Here we have 11 crystals that contain arsenic, and for each one the electron mean free path at 300 K, c-axis Drude plasma energy and density were calculated with PBEsol, using the unnamed code.

| crystal | structure | electron mean free path at 300 K (nm) | c-axis Drude plasma energy (eV) | density (g/cm³) |
|---|---|---|---|---|
| Sc2AsO | R-3m | 2.4 | 3.7 | 5.017 |
| Mo2AsN | P-6m2 | 3.7 | 6.3 | 9.245 |
| Ga2AsP | R-3m | 3.7 | 7.9 | 5.805 |
| In2AsP | R-3m | 3.9 | 6.8 | 6.500 |
| SrPdAs | P6_3/mmc | 4.0 | 1.4 | 6.451 |
| Mo2SbAs | P-6m2 | 5.9 | 5.1 | 9.257 |
| Sc2AsTe | R-3m | 8.1 | 2.7 | 5.498 |
| Sc2AsSe | R-3m | 8.1 | 4.4 | 5.116 |
| BaRu2As2 | I4/mmm | 10.6 | 2.6 | 7.854 |
| In3AsN2 | P3m1 | 11.6 | 1.5 | 6.494 |
| Ga2InAsN2 | P3m1 | 16.8 | 1.3 | 6.097 |

Looking across the table, a longer electron mean free path at 300 K tends to come with a lower c-axis Drude plasma energy. The tendency does not hold for every pair. In2AsP has the longer electron mean free path at 300 K (3.9 nm against 2.4 nm for Sc2AsO), yet its c-axis Drude plasma energy of 6.8 eV is higher than that of Sc2AsO, at 3.7 eV. If you run down the column, Ga2InAsN2 has the longest electron mean free path at 300 K at 16.8 nm, and Sc2AsO has the shortest at 2.4 nm. Averaged over the 3 crystals that contain indium, the electron mean free path at 300 K is 10.8 nm. For the remaining ones it is 5.8 nm.